## Point defects in crystals that contain zirconium: maximum atomic spin moment and gap between filled and empty levels

The table below has 8 point defects in crystals that contain zirconium in it. The columns are maximum atomic spin moment and gap between filled and empty levels. None of it is measured. It all comes from PBEsol runs in CP2K. We didn't relax the structures in this step. They'd been relaxed with r2SCAN before.

| crystal | crystal structure | defect | max. spin moment of an atom (μB) | gap between filled and empty levels (eV) |
|---|---|---|---|---|
| Zr2HfTiO8 | I-4 | V-doped, cell of 48 atoms | 1.009 | 0.000 |
| ZrSiO4 | I4_1/amd | Ta-doped, cell of 48 atoms | 0.924 | 0.494 |
| Zr3HfO8 | Pmm2 | 6.25% N | 0.838 | 1.212 |
| Zr3TiO8 | I-42m | Zr vacancy (8-fold site), cell of 23 atoms | 0.686 | 0.000 |
| ZrO2 | Pca2_1 | 25% Ca | 0.649 | 0.000 |
| ZrPtSe2S2 | – | 8.33% I, sheet | 0.362 | 0.157 |
| ZrSi4GeN8 | I-4 | N vacancy (next to 2 Si), cell of 27 atoms | 0.298 | 0.092 |
| ZrHfGe2O8 | P422 | Y-doped, cell of 48 atoms | 0.044 | 0.000 |

Compare the gap between filled and empty levels with the maximum atomic spin moment. There's no clear pattern in this table.